Crystals that contain sulfur, calculated elastic constant C44, formation energy and elastic constant C33

In the table below, 10 crystals that contain sulfur are listed together with their elastic constant C44, formation energy and elastic constant C33, which were calculated with PET-OMat-S using UPET.

| crystal | structure | C44 (GPa) | formation energy (eV/atom) | C33 (GPa) |
|---|---|---|---|---|
| Zn7Se3S4 | R3m | 26 | -0.76 | 124 |
| MgCd4Hg3Se4S4 | P3m1 | 14 | -0.54 | 80 |
| Mg5Se4S | R3m | 13 | -1.28 | 78 |
| CdZnS2 | P3m1 | 21 | -0.70 | 111 |
| LiGaS2 | I-42d | 35 | -1.04 | 65 |
| Ge2TeS | P4/mmm | 17 | -0.04 | 138 |
| Zn6TeSe4S | P3m1 | 23 | -0.66 | 104 |
| In2SN | R-3m | 41 | 0.02 | 159 |
| Co3Sn2SeS | R3m | 58 | -0.29 | 183 |
| CdNiS2 | R3m | 5 | -0.33 | 106 |

Crystals with a higher elastic constant C33 mostly have a higher formation energy as well. An exception is found in Zn7Se3S4 and MgCd4Hg3Se4S4: Zn7Se3S4 has the higher elastic constant C33 of the two (124 GPa against 80 GPa), yet its formation energy is lower than that of MgCd4Hg3Se4S4 (-0.76 eV/atom against -0.54 eV/atom). The highest formation energy in the table is found for In2SN (0.02 eV/atom), the lowest for Mg5Se4S (-1.28 eV/atom). Calculations of this kind do not show whether all of these crystals can be made, and some of them exist only on paper.